### The volume per atom and band gap of crystals that contain aluminium

For 6 crystals that contain aluminium, the following table gives the volume per atom and band gap. All values were calculated with r2SCAN+D3(BJ), using the unnamed plane-wave code.

```
crystal             volume per atom (Å³)  band gap (eV)
Ca2AlAgS4 (I-42m)                  25.53           2.47
GaAlP2 (Cm)                        20.15           1.89
AlInP2 (Ima2)                      22.70           1.81
AlSb (zinc blende)                 29.04           1.48
Al3GaTe10 (P1)                     32.39           0.94
Al2Tl2Se3S (P3m1)                  26.85           0.93
```

The largest volume per atom in the table belongs to Al3GaTe10, at 32.39 Å³, and the smallest to GaAlP2, at 20.15 Å³. Crystals with a larger band gap mostly have a smaller volume per atom. The tendency has exceptions. One is Ca2AlAgS4, which has a larger band gap than GaAlP2 (2.47 eV against 1.89 eV) but a volume per atom of 25.53 Å³, larger than the 20.15 Å³ of GaAlP2.